**Computed values for crystals of space group P4mm that contain platinum: degree of spin polarisation near the Fermi level and lattice parameter a**

With PBE in GPAW, the degree of spin polarisation near the Fermi level and lattice parameter a were calculated for 11 crystals of space group P4mm that contain platinum. The results are listed in the table.

```
crystal      degree of spin polarisation (%)   a (Å)
CrFeNiPt                                11.6  2.6219
CoNiCuPt                                56.6  2.6560
FeNiPtMo                                31.4  2.6858
FeNiPtW                                 35.6  2.7019
Fe2CoNi2Pt5                             50.7  2.7136
TaFeNiPt                                46.7  2.7699
Mn2ZnPt                                 54.8  2.8949
MnCoNiPt                                 0.9  2.9124
Co3PtSi4                                49.0  3.1555
TaCoPtRu                                 4.9  3.2278
FeCo3Ni3Pt                              66.7  3.5985
```

At the top of the range in lattice parameter a stands FeCo3Ni3Pt, with 3.5985 Å. At the bottom stands CrFeNiPt, with 2.6219 Å. The lattice parameter a and the degree of spin polarisation near the Fermi level are not related in any clear way here. The lattice parameter a is almost equal for CrFeNiPt (2.6219 Å) and CoNiCuPt (2.6560 Å). The degree of spin polarisation near the Fermi level, however, is 11.6 % for CrFeNiPt and 56.6 % for CoNiCuPt. A mean lattice parameter a of 3.0440 Å is obtained for the 6 crystals that contain cobalt. The remaining crystals give 2.7349 Å.